Computed Drude plasma energy, Fermi velocity and product of resistivity and mean free path across crystals of two elements

The following table gathers 13 crystals of two elements, together with their Drude plasma energy, Fermi velocity and product of resistivity and mean free path as calculated at the r2SCAN level in the unnamed plane-wave code. The crystal structures used here had been relaxed beforehand with PBEsol. Only the mean atomic mass stands apart here, as it is obtained from the formula and not from the calculations.

```
crystal  structure  Drude plasma energy (eV)  mean atomic mass (u)  mean Fermi velocity (×10⁵ m/s)  resistivity × mean free path (×10⁻¹⁶ Ω m²)
RbO2        I4/mmm                       2.1                    39                             1.1                                       13.51
RbN2        I4/mmm                       3.5                    38                             3.4                                       16.67
TiAl     CsCl type                       4.5                    37                             3.2                                        8.99
NiS      NiAs type                       4.6                    45                             3.6                                       10.83
NbCu      I4_1/amd                       5.0                    78                             3.1                                        8.27
LaZn     CsCl type                       5.1                   102                             4.5                                       11.18
LaSe     rock salt                       5.7                   109                             7.3                                       11.70
AgW2     CdI2 type                       5.8                   159                             4.5                                        8.76
VB2         P6/mmm                       6.2                    24                             5.2                                        7.20
Ta2Ag    CdI2 type                       6.4                   157                             5.4                                        8.60
CoW2      fluorite                       6.4                   142                             3.6                                        6.13
LiZn         Fd-3m                       8.2                    36                            10.8                                        8.37
InSb     CsCl type                       9.9                   118                            11.7                                        6.88
```

If you plot the Fermi velocity against the Drude plasma energy, most points follow a rising trend, so a higher Drude plasma energy usually means a higher Fermi velocity. Not every pair follows the trend. Compare CoW2 and LaSe: the Drude plasma energy is 6.4 eV for CoW2 and 5.7 eV for LaSe, while the Fermi velocity is 3.6 ×10⁵ m/s and 7.3 ×10⁵ m/s, so here the Fermi velocity is lower for the crystal whose Drude plasma energy is higher. As for the Drude plasma energy, the two ends of the range are marked by InSb with 9.9 eV and by RbO2 with 2.1 eV.